## Isotopically pure lattice thermal conductivity at 300 K and minimum optical phonon frequency for a set of crystals of space group I-4

Calculated isotopically pure lattice thermal conductivity at 300 K and minimum optical phonon frequency are given for 7 crystals of space group I-4. The calculations used PET-OMAD-S and were run in UPET.

| crystal | lattice thermal conductivity at 300 K, single isotopes (W/(m K)) | min. optical phonon at Γ (cm⁻¹) |
|---|---|---|
| BPO4 | 46.3 | 223 |
| Si9Ge | 40.4 | 140 |
| BPS4 | 15.7 | 120 |
| Si9Sn | 23.9 | 112 |
| Cu2ZnSnS4 | 10.1 | 73 |
| BPSe4 | 4.8 | 69 |
| ZnAg2GeTe4 | 1.5 | 29 |

- Of the crystals listed, BPO4 has the highest minimum optical phonon frequency, at 223 cm⁻¹, and ZnAg2GeTe4 the lowest, at 29 cm⁻¹.
- Crystals with a higher isotopically pure lattice thermal conductivity at 300 K tend to have a higher minimum optical phonon frequency as well, though not in every case.
- Si9Sn and BPS4 do not follow this tendency. Si9Sn has the higher isotopically pure lattice thermal conductivity at 300 K (23.9 W/(m K) against 15.7 W/(m K)), but its minimum optical phonon frequency (112 cm⁻¹) is lower than that of BPS4 (120 cm⁻¹).
- Replacing one element by the next one down its group reduces the minimum optical phonon frequency at every step: BPO4 223 cm⁻¹, BPS4 120 cm⁻¹, BPSe4 69 cm⁻¹.